**Computed longitudinal speed of sound, density of states near the Fermi level and elastic constant C44 for crystals of three elements**

In the following table, 13 crystals of three elements are compared by their longitudinal speed of sound, density of states near the Fermi level and elastic constant C44, as calculated with PBEsol in VASP.

| crystal | structure | longitudinal speed of sound (km/s) | DOS within 0.2 eV of the Fermi level (states/eV per atom) | C44 (GPa) |
|---|---|---|---|---|
| NbPtSi | half-Heusler | 4.859 | 1.3 | 39.8 |
| Nb3AlRu2 | P4/mmm | 5.750 | 0.8 | 82.0 |
| TiMoGe | P3m1 | 5.035 | 0.7 | 41.8 |
| La3InO | Pm-3m | 4.192 | 0.6 | 36.9 |
| Ti2Al5Co | P4/mmm | 7.516 | 0.6 | 101.6 |
| HfNbSi2 | R-3m | 5.330 | 0.6 | 112.9 |
| LiTiS2 | R-3m | 6.495 | 0.5 | 42.0 |
| HfV3C4 | Pm-3m | 8.335 | 0.5 | 176.7 |
| HfTiSi | P-62m | 5.772 | 0.5 | 117.4 |
| Ti3Al2Mo | P-3m1 | 6.785 | 0.5 | 66.9 |
| TiNbC2 | P-3m1 | 8.797 | 0.4 | 130.6 |
| SrCu2Ge2 | I4/mmm | 4.633 | 0.3 | 44.1 |
| Zr2CO | R-3m | 7.329 | 0.3 | 137.4 |

As a rule, though with some exceptions, the elastic constant C44 is higher for crystals whose longitudinal speed of sound is higher. Against this tendency, the elastic constant C44 of LiTiS2 is lower than that of HfNbSi2, 42.0 GPa as opposed to 112.9 GPa, even though LiTiS2 has the higher longitudinal speed of sound of the two (6.495 km/s as opposed to 5.330 km/s). A further exception is TiMoGe, whose longitudinal speed of sound of 5.035 km/s is higher than the 4.633 km/s of SrCu2Ge2, yet whose elastic constant C44 of 41.8 GPa is lower than that of SrCu2Ge2 (44.1 GPa). Among these crystals, HfV3C4 shows the highest elastic constant C44 (176.7 GPa), while La3InO shows the lowest (36.9 GPa).